For 13 crystals that contain antimony we calculated the elastic constant C33 and mean nearest-neighbour distance with MACE-MPA-0 in MACE 0.3.16, and the table collects those values.

| crystal | C33 (GPa) | mean nearest-neighbour distance (Å) |
|---|---|---|
| AlSbP2 (R3m) | 31.6 | 2.4371 |
| Cd7Sb (P4/mmm) | 56.5 | 3.1804 |
| NaSb (P4/mmm) | 66.1 | 3.2922 |
| Al4Bi2SbAs (P-4m2) | 73.8 | 2.6511 |
| AlGa2In3Sb6 (P3m1) | 85.4 | 2.7389 |
| NbCdSb2 (P3m1) | 85.6 | 2.7895 |
| InSb2P3 (P-6m2) | 85.8 | 2.6720 |
| PbSb2O6 (P-31m) | 96.8 | 2.0876 |
| Ag3Ir3Sb2 (P4mm) | 98.1 | 2.8085 |
| GaFeSb2O6 (R3) | 104.2 | 1.9670 |
| Y2Pt2SbAs (R3m) | 163.4 | 2.7914 |
| V2MnCoSb2 (R3m) | 171.5 | 2.4854 |
| Nb3Sb2 (R-3m) | 181.9 | 2.8642 |

If you try to match elastic constant C33 against mean nearest-neighbour distance, nothing systematic comes out here. For PbSb2O6 and Ag3Ir3Sb2 the elastic constant C33 hardly differs (96.8 GPa and 98.1 GPa), while the mean nearest-neighbour distance clearly does (2.0876 Å and 2.8085 Å).